The mean nearest-neighbour distance, longitudinal speed of sound and Poisson's ratio shown here were obtained from PBEsol calculations in the unnamed code for 14 crystals that contain lithium.

```
crystal     structure  mean nearest-neighbour distance (Å)  longitudinal speed of sound (km/s)  Poisson's ratio
Li2ZnAl          Pmma                                 2.63                               5.915           0.1673
CaLiBi         P4/nmm                                 3.00                               3.510           0.2091
Li2NbSbO6         R-3                                 1.97                               7.404           0.2247
LiLu        CsCl type                                 3.10                               3.151           0.2332
LiInTe2         Fd-3m                                 2.97                               3.274           0.2570
Li3NbS4         P-43m                                 2.36                               3.296           0.2605
LiCo2Sn       Heusler                                 2.53                               5.445           0.2826
Li2AuP       P6_3/mmc                                 2.50                               4.055           0.2910
Li3InCo2O6       C2/m                                 1.97                               6.123           0.3050
LiIn2BiSe2      I-4m2                                 2.63                               2.963           0.3205
LiAl2AgTe4        I-4                                 2.65                               3.499           0.3285
LiTa2CuO6         R-3                                 1.98                               5.972           0.3294
LiTi2        P6_3/mmc                                 2.63                               5.552           0.3344
Li2HgPbTe4      I-42m                                 2.73                               2.441           0.3815
```

Although the mean nearest-neighbour distance of Li2ZnAl (2.63 Å) was very close to that of LiAl2AgTe4 (2.65 Å), the longitudinal speed of sound was clearly different: 5.915 km/s for Li2ZnAl and 3.499 km/s for LiAl2AgTe4. When the crystals were compared, those with a larger mean nearest-neighbour distance mostly had a lower longitudinal speed of sound. CaLiBi and LiIn2BiSe2 went against this. With 3.00 Å, CaLiBi had a larger mean nearest-neighbour distance than LiIn2BiSe2, which had 2.63 Å. Even so, the longitudinal speed of sound of CaLiBi, 3.510 km/s, was higher than that of LiIn2BiSe2, 2.963 km/s. The calculations did not establish whether all of the crystals can be synthesised, and some of them are known only on paper.